For 16 crystals that contain calcium, the table gives the shear modulus and elastic constant C33 as calculated with MACE-MPA-0 in MACE.

| crystal | shear modulus (GPa) | C33 (GPa) |
|---|---|---|
| CaMoSnO6 (P312) | 43 | 91.9 |
| CaZn5O6 (P31m) | 32 | 155.2 |
| Ca2TiSnO6 (P4/mmm) | 92 | 306.7 |
| Ca8ZnCdO10 (R-3m) | 55 | 214.5 |
| Ca2CdHgS4 (P3m1) | 7 | 57.6 |
| CaLaAlO4 (I4mm) | 88 | 236.6 |
| CaZrB4C4 (P4/m) | 105 | 257.7 |
| CaZn3O4 (P3m1) | 23 | 162.1 |
| K2Ca2AsP (P4mm) | 10 | 37.5 |
| CaMg4Sc (P-6m2) | 20 | 63.4 |
| CaCu2SnSe4 (I-4) | 10 | 52.3 |
| CaHfMoO6 (P312) | 44 | 87.2 |
| SrCaCl4 (R-3m) | 11 | 47.2 |
| CaCdO2 (P4/mmm) | 56 | 175.8 |
| Ca4BiSbO (I4mm) | 31 | 70.1 |
| CaCdAsBr (P-6m2) | 8 | 86.9 |

In most cases, a crystal with a higher shear modulus also has a higher elastic constant C33. Compare CaHfMoO6 with CaZn3O4. The shear modulus of CaHfMoO6 is higher (44 GPa against 23 GPa), while its elastic constant C33 is lower (87.2 GPa against 162.1 GPa). Another case to look at is SrCaCl4 compared with CaCdAsBr. Although SrCaCl4 has the higher shear modulus of the two, at 11 GPa against 8 GPa, its elastic constant C33 is lower: 47.2 GPa for SrCaCl4, 86.9 GPa for CaCdAsBr. At the top of the range of shear modulus is CaZrB4C4 with 105 GPa. At the bottom is Ca2CdHgS4 with 7 GPa.